UPET was used with PET-OMat-S to calculate formation energy, lattice parameter a and density. The calculations cover 9 crystals of the WC type. The table below gives the results. The column for mean atomic mass does not come from the calculations. It is derived from the formula of each crystal.

```
crystal,formation energy (eV/atom),a (Å),density (g/cm³),mean atomic mass (u)
NbAs,-0.6556,3.430,7.81,83.9
CoP,-0.3453,3.344,6.17,45.0
HfN,-1.4459,3.087,13.33,96.2
MgTi,0.2054,2.911,3.14,36.1
VC,-0.2299,2.828,5.69,31.5
AgRu,0.5660,2.739,11.11,104.5
AlCo,-0.3264,2.728,5.80,43.0
NiCu,0.0252,2.497,9.07,61.1
LiC,1.5419,2.380,1.91,9.5
```

In this table, a larger lattice parameter a tends to go with a lower formation energy. The tendency has exceptions. Compare MgTi with AlCo. The lattice parameter a is 2.911 Å for MgTi and 2.728 Å for AlCo, so it is larger for MgTi. The formation energy is 0.2054 eV/atom for MgTi and -0.3264 eV/atom for AlCo, which is higher for MgTi. Another exception is AgRu compared with NiCu. AgRu has the larger lattice parameter a, at 2.739 Å against 2.497 Å. Its formation energy is nonetheless higher, at 0.5660 eV/atom against 0.0252 eV/atom. Of all crystals in the table, NbAs has the largest lattice parameter a, with 3.430 Å. LiC has the smallest, with 2.380 Å.